### Band gaps for a set of crystals of space group C2

Calculated with r2SCAN in VASP 6.6.1, the band gaps of 9 crystals of space group C2 are summarized in the following table. Prior to these calculations, all structures were relaxed with PBE. Mean atomic masses were taken from the formulas and are not results of the calculations.

| crystal | mean atomic mass (u) | band gap (eV) |
|---|---|---|
| LuB3O6 | 30 | 5.541 |
| HfSi4Ge2SnO16 | 34 | 4.348 |
| Sb2AsPO8 | 40 | 3.760 |
| Au2AsPO8 | 52 | 2.034 |
| ZnAl2P2I2 | 62 | 1.333 |
| Ga2In2As3P | 78 | 0.440 |
| TiTa2Si4Ge2 | 74 | 0.000 |
| Hf2Nb4B3C2 | 71 | 0.000 |
| Hf2Nb4C5 | 72 | 0.000 |

- Crystals with a higher mean atomic mass tend to have a smaller band gap.
- One departure from this trend involves Ga2In2As3P and Hf2Nb4B3C2: although the mean atomic mass of Ga2In2As3P is higher (78 u versus 71 u), its band gap, 0.440 eV, is larger than that of Hf2Nb4B3C2, 0.000 eV.
- For the 4 entries that contain oxygen, the mean band gap is 3.921 eV, against 0.355 eV for the others.